## Computed density of states near the Fermi level and work function of films that contain aluminium

All values in the table below are results of calculations with r2SCAN in the unnamed plane-wave code. They give the density of states near the Fermi level and work function of 6 films that contain aluminium. All calculations use structures relaxed beforehand with PBEsol.

| crystal | film | DOS within 0.2 eV of the Fermi level (states/eV per atom) | work function (eV) |
|---|---|---|---|
| TiAl4Co(010) | 10 Å, Al at the surface | 0.623 | 4.3 |
| Ti5Al12Co5Ge8(010) | 10 Å, Ge at the surface | 0.537 | 4.4 |
| Al5Co2NiIr2(110) | 8 Å, Al at the surface | 0.582 | 4.4 |
| Ti5Al12Co5Si8(010) | 10 Å, Si at the surface | 0.592 | 4.5 |
| Ti5Al12Co5Pt8(010) | 10 Å, Pt at the surface | 0.658 | 4.6 |
| Al13Co6Ni3Ir6Si2(110) | 8 Å, Si at the surface | 0.463 | 4.6 |

For the crystals in the table, the density of states near the Fermi level does not follow the work function in any evident way.